For 16 crystals of space group P1, the Debye temperature and bulk modulus were obtained from PET-OMAD-S calculations carried out with UPET, and the results are collected in the following table.

| crystal | elastic Debye temperature (K) | bulk modulus (GPa) |
|---|---|---|
| Te5Se | 145 | 26.9 |
| Te2Se7 | 218 | 29.9 |
| AlAgSiTe3Se | 205 | 32.5 |
| Mg2ZnCd2HgTe6 | 161 | 39.2 |
| Al3Ga2InSb6 | 240 | 48.8 |
| Ga2CuAgSe4 | 216 | 59.2 |
| InAgTeSe | 208 | 60.4 |
| Cu2HgPbSeS3 | 187 | 61.1 |
| AlGaIn8As4P6 | 277 | 62.0 |
| AlIn5AsP5 | 292 | 64.8 |
| Cd2SiGeAs3P | 284 | 65.2 |
| Si8Ge2SnC | 456 | 87.9 |
| Zr2HfSi3N8 | 536 | 149.7 |
| ZrHf2Si3N8 | 482 | 150.0 |
| HfSi2Ge2SnN8 | 526 | 156.2 |
| Sc3Al2InN6 | 725 | 176.4 |

As a rule, those crystals whose Debye temperature is higher also have a bulk modulus that is higher. Not every pair follows the trend. Te2Se7, whose Debye temperature is higher than that of Cu2HgPbSeS3 (218 K versus 187 K), has a bulk modulus of 29.9 GPa, which is lower than the 61.1 GPa found for Cu2HgPbSeS3. Similarly, whereas Al3Ga2InSb6 has a higher Debye temperature than InAgTeSe (240 K and 208 K respectively), the bulk modulus of Al3Ga2InSb6 is lower than that of InAgTeSe, with values of 48.8 GPa and 60.4 GPa. The 4 crystals that contain nitrogen have a mean bulk modulus of 158.1 GPa, compared with 53.2 GPa for the others.